# Crystals of space group P-3m1: mean nearest-neighbour distance and band gap

We calculated the mean nearest-neighbour distance and band gap of 7 crystals of space group P-3m1 with PBE+D3(BJ), using CP2K, and collected the results in the table.

```
crystal,mean nearest-neighbour distance (Å),band gap (eV)
BaSr2Sn3O9,2.2288,0.49
SrZn2N2,2.2327,0.55
SrZn2P2,2.5561,0.80
SrZn2As2,2.6492,0.33
CuAu2,2.6575,0.00
SrZn2Sb2,2.8267,0.00
Ag2Sn3,2.9089,0.00
```

There is a clear tendency in the table. Crystals whose band gap is larger usually have a mean nearest-neighbour distance that is smaller. BaSr2Sn3O9 and SrZn2P2 break the rule: SrZn2P2 has a larger band gap (0.80 eV against 0.49 eV) and still a larger mean nearest-neighbour distance (2.5561 Å against 2.2288 Å).